## Survey of refractive index at 193 nm and median optical transition energy in crystals that contain oxygen

This table brings together the refractive index at 193 nm and median optical transition energy of 10 crystals that contain oxygen. The numbers come from calculations with r2SCAN (shifted to the HSE06 gap) in VASP. Unlike the other columns, the mean atomic mass is taken straight from the formula. Keep in mind that these calculations say nothing about whether every crystal here can be made. Some are known only on paper.

| crystal | refractive index at 193 nm | median optical transition energy (eV) | mean atomic mass (u) |
|---|---|---|---|
| SrCaZr2O6 (P4/mmm) | 2.77 | 9.755 | 40.61 |
| LaScAl2O6 (P-3m1) | 2.50 | 10.920 | 33.38 |
| HfSnPb2O6 (P4/mmm) | 2.34 | 7.424 | 80.76 |
| Ca2ZrTiO6 (P4/mmm) | 2.00 | 8.579 | 31.52 |
| LaAlO3 (R-3c) | 2.71 | 10.685 | 42.78 |
| TiO2 (Pbca) | 1.87 | 7.116 | 26.62 |
| BaSrSb2O6 (Cm) | 2.06 | 7.218 | 56.45 |
| TaInSn2O6 (Fm-3m) | 2.33 | 6.238 | 62.92 |
| Ba2ZrHfO6 (P4/mmm) | 2.69 | 10.395 | 64.04 |
| TaAlPb2O6 (P4/mmm) | 2.46 | 7.344 | 71.83 |

- The refractive index at 193 nm spans from 1.87 for TiO2 up to 2.77 for SrCaZr2O6.
- There is a general tendency for a higher median optical transition energy to come with a higher refractive index at 193 nm, with some exceptions.
- Not every crystal fits, though. SrCaZr2O6 has a refractive index at 193 nm of 2.77 against 2.50 for LaScAl2O6, but its median optical transition energy, at 9.755 eV, is lower than the 10.920 eV of LaScAl2O6.